The table lists the surface energy and density of states near the Fermi level of 8 films with (100) faces, all calculated with r2SCAN in VASP.

| crystal | crystal structure | film | surface energy (J/m²) | DOS within 0.2 eV of the Fermi level (states/eV per atom) |
|---|---|---|---|---|
| AgAu3(100) | I4/mmm | 4.1 Å | 1.079 | 0.29 |
| TaPd8(100) | I4/mmm | 12.4 Å | 1.927 | 0.82 |
| Ru2Si(100) | Pnma | 10.5 Å | 2.653 | 0.78 |
| LaPd2Sb2(100) | P4/nmm | 7.0 Å | 0.840 | 0.48 |
| CsAgF3(100) | I4/mcm | 6.3 Å | 0.337 | 0.20 |
| NbW8(100) | I4/mmm | 19.0 Å | 4.338 | 0.57 |
| CaNiGe(100) | P4/nmm | 12.4 Å | 0.968 | 0.67 |
| PtSi(100) | Pnma | 5.6 Å | 1.593 | 0.53 |

The highest surface energy belongs to NbW8(100) (4.338 J/m²), the lowest surface energy to CsAgF3(100) (0.337 J/m²). Crystals with a higher surface energy mostly have a higher density of states near the Fermi level as well. Compare NbW8(100) with TaPd8(100): a higher surface energy for NbW8(100) (4.338 J/m² against 1.927 J/m²) comes with a lower density of states near the Fermi level (0.57 states/eV per atom against 0.82 states/eV per atom).